Calculations with r2SCAN in VASP supply the effective electron mass and minimum direct gap of the 8 crystals of space group P4/mmm gathered in the following table. The crystal structures had been relaxed with PBE before these calculations. The mean atomic mass in the table is not a result of the calculations but follows from the formula.

```
crystal     electron mass (mₑ)  minimum direct gap (eV)  mean atomic mass (u)
La2ScGaO6                 0.66                     3.36                    49
BaCaZr2O6                 0.52                     4.09                    46
Ba2SrHf3O9                0.49                     4.43                    69
CaZrSO2                   0.47                     3.06                    39
HfGe2SnO6                 0.31                     1.89                    54
HfSnPb2O6                 0.31                     2.92                    81
CsPbBr2Cl                 0.24                     2.07                   107
ZrPbSeO2                  0.16                     1.48                    82
```

With 0.66 mₑ, La2ScGaO6 has the largest effective electron mass in the table, and ZrPbSeO2 has the smallest, at 0.16 mₑ. Broadly, the minimum direct gap and the effective electron mass move in the same direction: the larger the one, the larger the other, with some exceptions. One exception is Ba2SrHf3O9: its minimum direct gap is larger than that of La2ScGaO6 (4.43 eV against 3.36 eV), yet its effective electron mass, 0.49 mₑ, is smaller than that of La2ScGaO6, 0.66 mₑ. Among the 3 crystals that contain lead, the mean effective electron mass is 0.24 mₑ, compared with 0.49 mₑ for the remaining ones.